Transverse speed of sound, density and Young's modulus for a set of crystals of four elements

Calculations with PET-MAD-S 1.6, performed in UPET, yield the transverse speed of sound, density and Young's modulus of the 10 crystals of four elements listed below.

| crystal | structure | transverse speed of sound (km/s) | density (g/cm³) | Young's modulus (GPa) |
|---|---|---|---|---|
| HfTi4CN4 | Imm2 | 4.680 | 7.155 | 387.9 |
| Ti2Nb2CN3 | I4/mmm | 4.462 | 6.715 | 343.2 |
| Zr3Hf3C4N2 | P321 | 3.749 | 9.828 | 342.3 |
| Hf2TaCN2 | Pm | 3.222 | 13.851 | 358.6 |
| ZrHf2Nb2N5 | I4mm | 3.220 | 10.231 | 276.6 |
| ZrIr3Si3Ge | Pm | 2.591 | 10.874 | 189.7 |
| Zr2CdHgS6 | R32 | 2.540 | 5.064 | 87.3 |
| Zn6Cd2SeS7 | Cm | 2.411 | 4.472 | 69.2 |
| In3SbAsP | Imm2 | 2.169 | 5.367 | 65.5 |
| AlIn2Sb2As | I-4m2 | 2.108 | 5.152 | 59.4 |

The highest Young's modulus in the table belongs to HfTi4CN4, with 387.9 GPa, and the lowest to AlIn2Sb2As, with 59.4 GPa. Crystals with a higher Young's modulus tend to have a higher transverse speed of sound as well.

A counterexample is provided by Hf2TaCN2 and Ti2Nb2CN3. The Young's modulus is 358.6 GPa for Hf2TaCN2 and 343.2 GPa for Ti2Nb2CN3, so that of Hf2TaCN2 is higher. The transverse speed of sound is 3.222 km/s for Hf2TaCN2 and 4.462 km/s for Ti2Nb2CN3, so that of Hf2TaCN2 is lower. A mean Young's modulus of 341.7 GPa is found for the 5 crystals that contain nitrogen, and one of 94.2 GPa for the rest.